Computed density of states near the Fermi level, change in volume per atom and distance to the site's neighbours across a set of point defects in crystals that contain rhodium

The table below lists the density of states near the Fermi level, change in volume per atom and distance to the site's neighbours of 16 point defects in crystals that contain rhodium, all calculated with PBEsol in the unnamed plane-wave code.

| crystal | crystal structure | defect | DOS within 0.4 eV of the Fermi level (states/eV per atom) | change in volume (%) | mean distance to neighbours (Å) |
|---|---|---|---|---|---|
| CuRh2Se4 | spinel | As-doped, cell of 28 atoms | 0.374 | -0.70 | 2.3919 |
| Pt5Rh | P4/mmm | Pd-doped, cell of 54 atoms | 1.511 | -0.07 | 2.7428 |
| PtRh | R-3m | 25% Ni | 1.480 | -3.47 | 2.6910 |
| Ti2Rh | I4/mmm | 2.78% Nb | 0.620 | 0.30 | 2.8841 |
| Rh | fcc | 6.25% V | 1.242 | -0.43 | 2.6490 |
| ThRhSi3 | I4mm | Al-doped, cell of 25 atoms | 0.384 | 0.68 | 2.5122 |
| CuRh2Si | Heusler | Pd-doped, cell of 32 atoms | 0.400 | 0.32 | 2.5479 |
| TaAl5Rh4 | P4/mmm | Co-doped, cell of 40 atoms | 0.394 | -0.30 | 2.5699 |
| AlRh | CsCl type | 25% Pt | 0.438 | 2.41 | 2.5948 |
| HfRh3 | Cu3Au type | Ta-doped, cell of 32 atoms | 0.874 | -0.49 | 2.7203 |
| CrRh3 | Cu3Au type | Mo-doped, cell of 32 atoms | 0.981 | 0.85 | 2.6652 |
| Rh3W | P6_3/mmc | Co-doped, cell of 24 atoms | 0.713 | -0.95 | 2.6609 |
| LaRhSi3 | I4mm | 11.1% Pd | 0.339 | 0.24 | 2.4191 |
| Cr3Rh | Pm-3n | Au-doped, cell of 32 atoms | 1.390 | 0.85 | 2.6162 |
| Ta4Co6CuRh | Cm | 16.7% Fe | 1.239 | 0.46 | 2.5783 |
| InRh | CsCl type | 6.25% Ni | 0.520 | -0.35 | 2.7326 |

In most cases, a larger distance to the site's neighbours goes together with a higher density of states near the Fermi level. An exception is Ti2Rh with 2.78% Nb: its distance to the site's neighbours (2.8841 Å) is larger than that of Au-doped Cr3Rh (2.6162 Å), yet its density of states near the Fermi level, 0.620 states/eV per atom, is lower than that of Au-doped Cr3Rh (1.390 states/eV per atom).